This table gives surface energy and mean nearest-neighbour distance for 17 films that contain potassium. The values are not measured. They were calculated with SevenNet-l3i5, using SevenNet.

| crystal | crystal structure | film | surface energy (J/m²) | mean nearest-neighbour distance (Å) |
|---|---|---|---|---|
| K2Ba3Sr3(11-20) | R3m | 3.5 Å | 0.1 | 4.11 |
| Cs3K2AgSb2(11-20) | R-3m | 9.3 Å | 0.1 | 3.33 |
| K3BrCl2(001) | Immm | 13.8 Å | 0.3 | 3.17 |
| K2BiSbTe4(010) | C2/m | 11.2 Å | 0.3 | 3.14 |
| K2PbPCl(100) | Cmmm | 6.5 Å | 0.1 | 3.01 |
| KAgBr2(10-10) | P-3m1 | 3.7 Å | 0.1 | 2.94 |
| KNaLi2Te2(110) | Pmma | 7.0 Å | 0.3 | 2.91 |
| KAg2SbTe4(100) | I-42m | 11.0 Å | 0.1 | 2.85 |
| KZn2Ga2(100) | P4/nmm | 4.4 Å | 0.3 | 2.74 |
| KTiS2(11-20) | R-3m | 5.5 Å | 0.3 | 2.59 |
| KFe2As2(101) | I4/mmm | 3.6 Å | 1.0 | 2.51 |
| KGdSeO(11-20) | R3m | 5.8 Å | 0.4 | 2.48 |
| K4HfCS6(010) | Imm2 | 5.7 Å | 0.3 | 2.38 |
| KNaF2(11-20) | R-3m | 8.7 Å | 0.4 | 2.37 |
| KScO2(11-20) | R-3m | 4.8 Å | 1.1 | 2.23 |
| KLaTi2O6(100) | I-42m | 8.3 Å | 0.8 | 2.01 |
| KCaCO3F(11-20) | P-6m2 | 7.7 Å | 0.4 | 1.79 |

The largest mean nearest-neighbour distance in the table belongs to K2Ba3Sr3(11-20) (4.11 Å), and the smallest to KCaCO3F(11-20) (1.79 Å). As a rule of thumb for this table, the larger the mean nearest-neighbour distance, the lower the surface energy. Not every pair of crystals follows it. The tendency does not hold for K3BrCl2(001) and KAg2SbTe4(100). For K3BrCl2(001), the mean nearest-neighbour distance is 3.17 Å and the surface energy is 0.3 J/m². For KAg2SbTe4(100), they are 2.85 Å and 0.1 J/m². So K3BrCl2(001) has the larger mean nearest-neighbour distance but the higher surface energy. KFe2As2(101) and KNaF2(11-20) break the tendency too. The mean nearest-neighbour distance of KFe2As2(101) is larger, at 2.51 Å compared with 2.37 Å for KNaF2(11-20), but its surface energy is higher, at 1.0 J/m² compared with 0.4 J/m². Compare KFe2As2(101) and KGdSeO(11-20). Their mean nearest-neighbour distances are close, 2.51 Å against 2.48 Å. Their surface energies are not: 1.0 J/m² against 0.4 J/m².